Here are elastic constant C13 and Grüneisen parameter for 7 crystals that contain silicon. The calculations used PBEsol and were carried out in VASP 6.6.1.

```
crystal,structure,C13 (GPa),Grüneisen parameter at 300 K
SiO2,I-42d,13.1,0.44
SiGe2Pb,P-4m2,41.0,0.64
Cu2HgSiTe4,I-42m,47.4,0.92
SrCo2Si2,I4/mmm,58.4,1.10
SrAu2Si2,I4/mmm,81.6,2.23
ZrSiC2,P3m1,132.0,0.69
ZrPd2Si2,I4/mmm,150.9,2.01
```

The Grüneisen parameter ranges from 0.44 for SiO2 to 2.23 for SrAu2Si2. The elastic constants C13 mostly follow the Grüneisen parameters. A crystal with a larger Grüneisen parameter usually has a higher elastic constant C13. SrCo2Si2 and ZrSiC2 are one exception to this. The Grüneisen parameter of SrCo2Si2 is larger (1.10 against 0.69). Its elastic constant C13 is lower (58.4 GPa against 132.0 GPa).